**Calculated distance to the site's neighbours and change in volume per atom of point defects in crystals that contain aluminium**

The table reports distance to the site's neighbours and change in volume per atom for 15 point defects in crystals that contain aluminium. These values were not measured but calculated, with GFN1-xTB in tblite.

| crystal | crystal structure | defect | mean distance to neighbours (Å) | change in volume (%) |
|---|---|---|---|---|
| Al2GaIn2P5 | Cm | Mg-doped, cell of 30 atoms | 2.496 | -0.5 |
| GaAlP2 | Pmc2_1 | Mg-doped, cell of 32 atoms | 2.500 | 0.4 |
| Al3Ga4As7 | R3m | Cd-doped, cell of 42 atoms | 2.680 | 1.4 |
| AlAs | wurtzite | 25% Pb | 2.816 | 11.9 |
| AlP | zinc blende | As-doped, cell of 54 atoms | 2.460 | -0.1 |
| AlInP2 | P3m1 | 25% Pb | 2.648 | 2.3 |
| GaAlAs2 | R3m | Zn-doped, cell of 28 atoms | 2.543 | 0.2 |
| Ga3AlAs4 | Cm | 12.5% Se | 2.595 | 1.8 |
| Al3In2As3P2 | R3m | Te-doped, cell of 30 atoms | 2.615 | 2.2 |
| AlIn2P3 | P3m1 | 25% Hg | 2.587 | -0.9 |
| AlGaIn4P6 | P3m1 | Se-doped, cell of 36 atoms | 2.587 | 1.1 |
| Al3Ga2SbAs4 | R3m | Zn-doped, cell of 40 atoms | 2.552 | -0.1 |
| GaAl3As4 | Pm | 8.33% Ge | 2.627 | 0.4 |
| AlIn4As2P3 | R3m | Se-doped, cell of 30 atoms | 2.677 | 1.5 |
| Al4GaAs5 | Cm | 8.33% Cd | 2.688 | 2.0 |

A broad positive relation between change in volume per atom and distance to the site's neighbours is seen: the crystals with a larger change in volume per atom mostly show a larger distance to the site's neighbours. Counter to the trend, Te-doped Al3In2As3P2 shows a distance to the site's neighbours of 2.615 Å, which is smaller than the 2.680 Å found for Cd-doped Al3Ga4As7, even though Te-doped Al3In2As3P2 has the larger change in volume per atom (2.2 % against 1.4 %). Likewise, the change in volume per atom of Mg-doped GaAlP2 is larger than that of AlIn2P3 with 25% Hg (0.4 % compared with -0.9 %), whereas its distance to the site's neighbours is smaller (2.500 Å against 2.587 Å). Values of the change in volume per atom range from -0.9 % for AlIn2P3 with 25% Hg to 11.9 % for AlAs with 25% Pb.